Crystals of space group P-3m1: maximum zone-centre phonon frequency without LO shift and mean nearest-neighbour distance

Using PET-OMat-S in UPET, I worked out the maximum zone-centre phonon frequency without LO shift and mean nearest-neighbour distance for 12 crystals of space group P-3m1, and these calculated values make up the table below.

| crystal | max. phonon at Γ, no LO shift (cm⁻¹) | mean nearest-neighbour distance (Å) |
|---|---|---|
| Na2CuCl3 | 240.53 | 2.71 |
| Mg2CdN2 | 484.19 | 2.20 |
| Na2NiGeO4 | 533.90 | 2.06 |
| Fe2Ni9Pt | 282.93 | 2.49 |
| Ti3MoSi2 | 374.56 | 2.58 |
| NaAgB2C2 | 1015.29 | 1.98 |
| LuGa2InO6 | 659.64 | 2.01 |
| W2Mo | 224.70 | 2.75 |
| LiAgGe2B2 | 656.92 | 2.32 |
| ScGaBN3 | 934.47 | 1.83 |
| Hf5TaSi2C4 | 645.07 | 2.35 |
| Sc5NiN6 | 622.09 | 2.21 |

The data suggest that the mean nearest-neighbour distance tends to decrease as the maximum zone-centre phonon frequency without LO shift increases, even if not every crystal follows this. One exception concerns LiAgGe2B2 and Na2NiGeO4. The maximum zone-centre phonon frequency without LO shift is higher for LiAgGe2B2 (656.92 cm⁻¹) than for Na2NiGeO4 (533.90 cm⁻¹), while the mean nearest-neighbour distance of LiAgGe2B2, at 2.32 Å, is larger than that of Na2NiGeO4, at 2.06 Å. A further exception is found with Hf5TaSi2C4 and Mg2CdN2. Here Hf5TaSi2C4 has the higher maximum zone-centre phonon frequency without LO shift (645.07 cm⁻¹ against 484.19 cm⁻¹), yet its mean nearest-neighbour distance is larger than that of Mg2CdN2 (2.35 Å against 2.20 Å). If the table is split into the 3 crystals that contain boron and the remainder, the mean maximum zone-centre phonon frequency without LO shift is 868.89 cm⁻¹ for the first group and 451.96 cm⁻¹ for the second. Looking at the maximum zone-centre phonon frequency without LO shift, the two ends of the range are NaAgB2C2 at 1015.29 cm⁻¹ and W2Mo at 224.70 cm⁻¹.